The table below lists the maximum gap near the Fermi level and maximum atomic spin moment of 11 point defects in crystals that contain indium, all calculated with PBE0 in VASP. The crystal structures were not relaxed with the method used for the properties but, in a preceding step, with PBEsol.

```
crystal    crystal structure                                                                                defect  max. gap near the Fermi level (eV)  max. spin moment of an atom (μB)
GaInSb2                 P3m1                                                   Sb-on-In antisite, cell of 36 atoms                                0.43                              0.09
InSb                wurtzite                                                             O-doped, cell of 36 atoms                                0.63                              0.04
GaInAsP                 Pmm2                                    Ga-on-As antisite (next to 4 Ga), cell of 24 atoms                                0.66                              0.00
AlIn2N3               Cmc2_1                                            In vacancy (site 2 of 2), cell of 23 atoms                                0.70                              0.56
AlInSbP                 P3m1                                                    Al-on-P antisite, cell of 36 atoms                                0.73                              0.11
ZnIn4CdO8              F-43m                                                          In vacancy, cell of 27 atoms                                0.84                              0.51
Ga3InN4                 P3m1                                                                              8.33% Mn                                0.92                              3.90
In2AsP                   R3m                                                     As interstitial, cell of 29 atoms                                1.44                              0.29
GaInN2                  P3m1  In vacancy (site 1 of 2), +2.4% biaxial strain in the (0001) plane, cell of 31 atoms                                1.83                              0.58
GaInO3                    R3                                                                                25% Zn                                3.02                              0.16
TaInO4                  P2/c                                                   In-on-Ta antisite, cell of 24 atoms                                3.77                              0.67
```

At 3.77 eV, the maximum gap near the Fermi level of the In-on-Ta antisite in TaInO4 is largest among these crystals, and at 0.43 eV, that of the Sb-on-In antisite in GaInSb2 is smallest. In these crystals, a larger maximum atomic spin moment generally goes along with a larger maximum gap near the Fermi level. A counterexample is provided by the In vacancy in AlIn2N3, whose maximum atomic spin moment of 0.56 μB is larger than the 0.16 μB of GaInO3 with 25% Zn, while its maximum gap near the Fermi level of 0.70 eV is smaller than that of GaInO3 with 25% Zn, which is 3.02 eV. Taking the 3 crystals that contain oxygen as one group, their mean maximum gap near the Fermi level comes to 2.54 eV, against 0.92 eV for all other crystals in the table.